The numbers below are calculated, not measured: density of states near the Fermi level, distance to the site's neighbours, substitution energy and change in volume per atom for 12 antimony-doped crystals that contain tin, obtained with PBEsol in VASP.

\begin{tabular}{lrrrrrr}
\hline
crystal & crystal structure & defect & DOS within 0.4 eV of the Fermi level (states/eV per atom) & mean distance to neighbours (Å) & substitution energy (eV) & change in volume (\%) \\
\hline
Si5GeSnC5 & P3m1 & Sb-doped, cell of 36 atoms & 0.19 & 2.178 & 3.3 & 2.67 \\
Si3Ge2SnC2 & P3m1 & Sb-doped, cell of 32 atoms & 0.17 & 2.200 & 1.4 & 0.75 \\
SnGeSiC & R3m & Sb-doped, cell of 28 atoms & 0.15 & 2.279 & 1.3 & 0.73 \\
SnC & R-3m & Sb-doped, cell of 28 atoms & 0.22 & 2.228 & 1.1 & 0.30 \\
HfSnTe2S2 & Imma & Sb-doped, cell of 24 atoms & 0.33 & 2.959 & 1.1 & -1.05 \\
Si3Ge5Sn3C & P3m1 & Sb-doped, cell of 36 atoms & 0.18 & 2.671 & 0.9 & 1.73 \\
SiSn & P3m1 & Sb-doped, cell of 24 atoms & 0.25 & 2.691 & 0.7 & 0.43 \\
Sn & P6\_3/mmc & Sb-doped, cell of 36 atoms & 0.25 & 2.886 & 0.5 & 0.42 \\
NiCuAgSn & F-43m & Sb-doped, cell of 32 atoms & 0.40 & 2.657 & 0.3 & 0.23 \\
LaSn3 & Cu3Au type & Sb-doped, cell of 32 atoms & 0.57 & 3.356 & 0.0 & 0.01 \\
Y2Al3SiSn & Cm & Sb-doped, cell of 28 atoms & 0.28 & 2.951 & -0.2 & -0.01 \\
Zr3Sn & Pm-3n & Sb-doped, cell of 32 atoms & 1.29 & 3.097 & -0.2 & -0.09 \\
\hline
\end{tabular}

On the whole, change in volume per atom and density of states near the Fermi level move in opposite directions here. Where the change in volume per atom is larger, the density of states near the Fermi level is usually lower. For Sb-doped Si5GeSnC5 and Sb-doped SnGeSiC, the change in volume per atom is 2.67 % and 0.73 %, and the density of states near the Fermi level is 0.19 states/eV per atom and 0.15 states/eV per atom. Here the crystal with the larger change in volume per atom has the higher density of states near the Fermi level, against the tendency. Sb-doped NiCuAgSn and Sb-doped Y2Al3SiSn are also an exception. The change in volume per atom of Sb-doped NiCuAgSn (0.23 %) is larger than that of Sb-doped Y2Al3SiSn (-0.01 %), and still the density of states near the Fermi level of Sb-doped NiCuAgSn (0.40 states/eV per atom) is higher than the 0.28 states/eV per atom of Sb-doped Y2Al3SiSn. The 4 crystals that contain germanium have a mean change in volume per atom of 1.47 %, and the rest have a mean of 0.03 %. If you sort by change in volume per atom, Sb-doped Si5GeSnC5 comes out on top with 2.67 % and Sb-doped HfSnTe2S2 at the bottom with -1.05 %.

Note on conventions: neutral defects only, and energies relative to the pure elements as the source or sink of atoms.